## Density and effective hole mass computed for a set of crystals that contain selenium

Using r2SCAN+D3(BJ) in VASP 6.6.1, we computed the density and effective hole mass of 8 crystals that contain selenium. The table summarizes these results.

```
crystal             density (g/cm³)  hole mass (mₑ)
In8Te4Se3S (P3m1)             5.463           0.159
GaInTeSe (P6_3mc)             5.415           0.243
Al2TeSe (P-6m2)               3.861           0.441
Bi2Sb2TeSe2S3 (Pm)            6.298           0.499
WMoSe2S2 (P-6m2)              7.253           0.765
BaCuSeF (P4/nmm)              6.192           0.798
W2Mo2TeSe4S3 (Pm)             7.556           0.923
W3MoTe4Se4 (Cm)               8.768           1.155
```

At 8.768 g/cm³, W3MoTe4Se4 shows the highest density of the set. Al2TeSe shows the lowest, with 3.861 g/cm³. Crystals with a higher density tend to have a larger effective hole mass. The trend is not strict. The trend does not hold for In8Te4Se3S and Al2TeSe. In8Te4Se3S has a density of 5.463 g/cm³, which is higher than the 3.861 g/cm³ of Al2TeSe. Its effective hole mass of 0.159 mₑ is still smaller than the 0.441 mₑ of Al2TeSe. Averaged over the 3 crystals that contain molybdenum, the density is 7.859 g/cm³. The other crystals give a mean of 5.446 g/cm³.